Below are 13 crystals with the wurtzite structure. Their band gap and lattice parameter a come from calculations with SCAN in VASP. The column with the mean atomic mass needs no calculation. The formula is enough to find it.

```
crystal  band gap (eV)  a (Å)  mean atomic mass (u)
CdTe               1.0  4.616                 120.0
HgTe               0.0  4.580                 164.1
LiI                5.0  4.532                  66.9
AlSb               1.3  4.351                  74.4
HgSe               0.0  4.351                 139.8
GeSn               0.0  4.321                  95.7
YSe                0.0  4.238                  83.9
AgCl               1.5  4.231                  71.7
HgS                0.0  4.175                 116.3
CdS                1.6  4.155                  72.2
ZnO                1.2  3.233                  40.7
AlN                4.9  3.102                  20.5
BN                 5.7  2.541                  12.4
```

The band gap and the mean atomic mass tend to move in opposite directions. A crystal with a larger band gap usually has a lower mean atomic mass. An exception is CdTe. Its band gap is larger than that of YSe, at 1.0 eV against 0.0 eV. Its mean atomic mass is higher, though, at 120.0 u against 83.9 u. 3 crystals in the table contain mercury. Their mean band gap is 0.0 eV. The other crystals have a mean band gap of 2.2 eV.